# Calculated values of band gap and density for crystals that contain chlorine

Using GPAW 26.7.0 with PBEsol, I obtained the band gap and density of 15 crystals that contain chlorine, listed in the table below.

| crystal | structure | band gap (eV) | density (g/cm³) |
|---|---|---|---|
| NaAuCl2 | Amm2 | 0.000 | 5.593 |
| MnInCl3 | R3m | 0.732 | 3.740 |
| Rb2PdCl4 | P4/mmm | 1.646 | 3.164 |
| Sr2Hf2SiCl5 | Immm | 0.000 | 5.209 |
| K2AgSbCl6 | Fm-3m | 1.047 | 3.017 |
| KFeCl3 | Pnma | 0.000 | 2.998 |
| Ba4Cl5F3 | Pm | 5.127 | 4.353 |
| Cs2Sn2Br5Cl | Pmc2_1 | 2.284 | 4.442 |
| RbTi2PCl6 | P4/mmm | 0.000 | 3.031 |
| K2AuSbCl6 | Fm-3m | 0.000 | 3.518 |
| SnClF | P4/nmm | 2.229 | 5.062 |
| LuYCl2F4 | I4/mmm | 5.561 | 3.587 |
| PbSbClO2 | Cmcm | 1.792 | 7.190 |
| Li2CdCl4 | spinel | 3.614 | 3.018 |
| Cs2SnI3Cl3 | R3m | 0.780 | 4.191 |

I could not identify a clear trend linking the densities to the band gaps in this set. Averaged over the 3 crystals that contain fluorine, the band gap is 4.306 eV. For the remaining crystals, the mean is 0.991 eV.